**Computed surface energy and band gap for a set of films that contain oxygen**

This table summarises the surface energy and band gap of 9 films that contain oxygen. Each value comes from a PBE calculation run in CP2K.

| crystal | crystal structure | film | surface energy (J/m²) | band gap (eV) |
|---|---|---|---|---|
| MgZnO2(100) | Cmmm | 7.9 Å | 2.7 | 0.000 |
| WO2(001) | rutile | 6.8 Å | 1.5 | 0.000 |
| Rb3PtO2(100) | P4_2/mnm | 9.7 Å | 0.4 | 0.000 |
| TiSiO4(010) | Cmmm | 9.5 Å | 1.1 | 0.530 |
| LaZnSbO(100) | P4/nmm | 8.5 Å | 0.6 | 0.591 |
| AlInO3(11-20) | R3m | 9.8 Å | 1.2 | 1.253 |
| AlGaO3(11-20) | R3c | 4.9 Å | 1.5 | 1.892 |
| NbNO(110) | I4_1md | 5.6 Å | 1.1 | 1.904 |
| ZrHfO4(010) | Cmmm | 13.8 Å | 0.8 | 3.467 |

In this table, the band gap and the surface energy show no clear relationship. MgZnO2(100) tops the table for surface energy with 2.7 J/m², while Rb3PtO2(100) comes last with 0.4 J/m².